Listed below are 14 crystals that contain sulfur together with their mean nearest-neighbour distance and density, as calculated with LDA in VASP 6.6.1. The mean atomic mass column needs no calculation, since it is fixed by the formula of each crystal.

```
crystal               mean nearest-neighbour distance (Å)  density (g/cm³)  mean atomic mass (u)
HgPbS2 (R-3m)                                       2.778              8.8                117.98
GeSnTe2S2 (C2)                                      2.389              4.8                 85.11
Li4Fe4Te3SeS4 (P3m1)                                2.216              4.8                 52.57
Na4Ag4TeSe2S (I4mm)                                 2.770              5.6                 70.09
GaGeSbS4 (I-4m2)                                    2.526              4.7                 56.05
MgZnCd4S6 (Pm)                                      2.413              4.5                 60.97
LiGaS2 (P-3m1)                                      2.471              3.7                 35.20
Cu2S (Pn-3m)                                        2.090              4.7                 53.05
Zn3CdTe2SeS (P3m1)                                  2.477              5.6                 84.35
TiS2 (CdI2 type)                                    2.387              3.6                 37.33
In4SeSO4 (P-6m2)                                    2.295              7.1                 63.43
SbSI (Pnma)                                         2.700              5.6                 93.57
GeSnS2 (Cm)                                         2.621              5.1                 63.86
SiSeS (P2/m)                                        2.350              4.0                 46.37
```

The density spans a range from 3.6 g/cm³ for TiS2 to 8.8 g/cm³ for HgPbS2. On the whole, the density is higher in crystals whose mean atomic mass is higher, although not in every case.

Compare GeSnTe2S2 with In4SeSO4. Although GeSnTe2S2 has the higher mean atomic mass (85.11 u versus 63.43 u), its density of 4.8 g/cm³ is lower than that of In4SeSO4, which is 7.1 g/cm³. Density is the mean atomic mass divided by the volume per atom. For GeSnTe2S2 the heavier atoms are outweighed by the larger volume, 29.31 Å³ compared with 14.85 Å³ for In4SeSO4, and so GeSnTe2S2 is less dense.